## Calculated band gaps for crystals that contain magnesium

The table lists band gaps for 15 crystals that contain magnesium, calculated with RPBE+D3 in GPAW 26.7.0. The underlying structures come from a prior relaxation with PBEsol. Mean atomic masses are taken from the formulas, not from the calculations.

```
crystal         structure  band gap (eV)  mean atomic mass (u)
Ca2MgP2H4O10          P-1            5.9                 17.39
MgO             rock salt            4.8                 20.15
Mg2SiGeO6              Cc            3.6                 24.53
MgZnO2              P-4m2            2.1                 30.42
MgZnO2               P3m1            1.9                 30.42
Mg3CdO4              Amm2            1.9                 31.17
Na4MgCdCl8           P2/m            4.3                 36.59
MgZn5O6                R3            1.3                 37.27
MgZn2CdO4            Amm2            0.9                 41.43
Mg3Zn2HgO6             C2            1.1                 41.69
MgSnO2             P2_1/m            1.8                 43.75
MgCu2         cubic Laves            0.0                 50.47
MgZn2         cubic Laves            0.0                 51.69
Mg2Cd4Te3Se3         P3m1            0.8                 93.16
MgHg2Te2S            Imm2            0.2                118.79
```

Similar mean atomic mass does not mean similar band gap: Na4MgCdCl8 and MgZn5O6 have 36.59 u and 37.27 u, but 4.3 eV and 1.3 eV. Where the mean atomic mass is higher, the band gap is mostly smaller. An exception: the mean atomic mass of Na4MgCdCl8 is higher than that of MgZnO2 (P3m1) (36.59 u against 30.42 u), whereas its band gap is larger (4.3 eV against 1.9 eV).